Listed below are the density of states near the Fermi level and work function of 12 films that contain copper, as obtained from calculations at the PBE level with VASP.

| crystal | crystal structure | film | DOS within 0.2 eV of the Fermi level (states/eV per atom) | work function (eV) |
|---|---|---|---|---|
| Cu3Sn(0001) | – | 9 Å, Sn at the surface | 0.28 | 4.41 |
| Cu5Pd(100) | C2/m | 19.0 Å | 0.35 | 4.73 |
| CrCuF4(100) | Cmmm | 13.5 Å | 0.39 | 5.56 |
| Al2NiCu(010) | Cm | 8.7 Å | 0.41 | 4.37 |
| CoCuSi2(100) | Pmn2_1 | 5.1 Å | 0.47 | 4.46 |
| AlNiCu(010) | Cm | 5.5 Å | 0.53 | 4.31 |
| Al3Cu2(10-10) | P-3m1 | 3.6 Å | 0.57 | 4.30 |
| AlCu2Mo(110) | P4/mmm | 3.9 Å | 0.61 | 4.30 |
| SrCu2O3(100) | Pmmn | 8.0 Å | 0.72 | 4.23 |
| Al2Ni3Cu3(11-20) | R-3m | 4.1 Å | 0.75 | 4.70 |
| VNi2Cu3(111) | – | 13 Å, V at the surface | 0.81 | 4.08 |
| TiCu(100) | P4/nmm | 7.8 Å | 1.00 | 3.55 |

The largest work function in the table belongs to CrCuF4(100), with 5.56 eV. At the other end of the range lies TiCu(100), with 3.55 eV. An inverse relation between density of states near the Fermi level and work function is apparent. Crystals whose density of states near the Fermi level is higher generally have a smaller work function, though not in every case. One departure from the trend concerns Al2Ni3Cu3(11-20) and AlNiCu(010). With 0.75 states/eV per atom against 0.53 states/eV per atom, Al2Ni3Cu3(11-20) has the higher density of states near the Fermi level, but its work function (4.70 eV) is larger than that of AlNiCu(010) (4.31 eV). The comparison of CrCuF4(100) with Cu3Sn(0001) gives a further exception. With 0.39 states/eV per atom, the density of states near the Fermi level of CrCuF4(100) is higher than the 0.28 states/eV per atom of Cu3Sn(0001), whereas the work function of CrCuF4(100), at 5.56 eV, is larger than that of Cu3Sn(0001), at 4.41 eV.